# Formation energy and minimum direct gap in a set of crystals of two elements

For 15 crystals of two elements, the formation energy and minimum direct gap were obtained from rVV10 calculations carried out with the unnamed code, and the results are collected in the following table.

| crystal | structure | formation energy (eV/atom) | minimum direct gap (eV) |
|---|---|---|---|
| SiS2 | Ibam | -0.74 | 2.780 |
| HgO | Pnma | -0.41 | 1.398 |
| MoO3 | P2_1/c | -2.11 | 1.746 |
| GeTe | rock salt | -0.10 | 0.556 |
| MgCl2 | CdI2 type | -2.10 | 5.108 |
| SiO2 | P6_3/mmc | -2.85 | 4.987 |
| As2Se3 | Pnma | -0.09 | 0.540 |
| Ga2Se3 | Pnma | -0.45 | 0.735 |
| SnO | Pmn2_1 | -1.37 | 2.071 |
| CO2 | Pa-3 | -1.45 | 6.493 |
| SiSe2 | C222_1 | -0.24 | 1.712 |
| SbS2 | C2/m | -0.33 | 0.749 |
| Te2C | Pbcn | 1.09 | 0.670 |
| HgSe | P3_221 | -0.14 | 0.652 |
| NiO2 | CdI2 type | -0.87 | 0.930 |

As a rule, those crystals whose minimum direct gap is larger have a formation energy that is lower. Not every pair follows the trend. SiSe2, whose minimum direct gap is larger than that of Ga2Se3 (1.712 eV versus 0.735 eV), has a formation energy of -0.24 eV/atom, which is higher than the -0.45 eV/atom found for Ga2Se3. Similarly, whereas SiS2 has a larger minimum direct gap than MoO3 (2.780 eV and 1.746 eV respectively), the formation energy of SiS2 is higher than that of MoO3, with values of -0.74 eV/atom and -2.11 eV/atom. Splitting the table into the 6 crystals that contain oxygen and the remainder gives mean formation energies of -1.51 eV/atom and -0.34 eV/atom, respectively. MoO3 and SiSe2 have nearly the same minimum direct gap, 1.746 eV and 1.712 eV, yet their formation energies differ clearly, at -2.11 eV/atom and -0.24 eV/atom. At the upper end of the range of formation energies stands Te2C with 1.09 eV/atom, and at the lower end SiO2 with -2.85 eV/atom.